I ran PET-OMat-S calculations in UPET 0.3.1 for 10 crystals of space group P2/m that contain sulfur. The table gives the resulting density, formation energy, volume per atom and lattice parameter b for each of them. Calculations of this kind do not tell us whether all of these crystals can be made, and some of them exist only on paper.

<table>
<tr><th>crystal</th><th>density (g/cm³)</th><th>formation energy (eV/atom)</th><th>volume per atom (Å³)</th><th>b (Å)</th></tr>
<tr><td>Li2ZrNiS4</td><td>3.52</td><td>-1.135</td><td>17.2</td><td>3.49</td></tr>
<tr><td>Sn3SeS2</td><td>5.33</td><td>-0.422</td><td>25.9</td><td>4.18</td></tr>
<tr><td>NiCuSe2S2</td><td>5.42</td><td>-0.152</td><td>17.6</td><td>3.74</td></tr>
<tr><td>TiPdTe2S2</td><td>5.67</td><td>-0.542</td><td>23.1</td><td>3.69</td></tr>
<tr><td>Cd2Sn4Se3S3</td><td>5.68</td><td>-0.434</td><td>25.1</td><td>4.15</td></tr>
<tr><td>ZrPdTe2S2</td><td>5.90</td><td>-0.604</td><td>24.2</td><td>3.74</td></tr>
<tr><td>ZnReS4</td><td>6.06</td><td>-0.245</td><td>17.4</td><td>3.62</td></tr>
<tr><td>FeSeS</td><td>6.08</td><td>-0.396</td><td>15.2</td><td>3.50</td></tr>
<tr><td>Cd4TeSe2S</td><td>6.25</td><td>-0.418</td><td>25.5</td><td>4.05</td></tr>
<tr><td>HfPdTe2S2</td><td>6.87</td><td>-0.600</td><td>24.4</td><td>3.76</td></tr>
</table>

The largest lattice parameter b in the table belongs to Sn3SeS2 (4.18 Å), the smallest to Li2ZrNiS4 (3.49 Å). Crystals with a larger volume per atom mostly have a larger lattice parameter b as well. Among the exceptions I count Li2ZrNiS4 and FeSeS. Here the crystal with the larger volume per atom, Li2ZrNiS4 (17.2 Å³ against 15.2 Å³), has the smaller lattice parameter b (3.49 Å against 3.50 Å).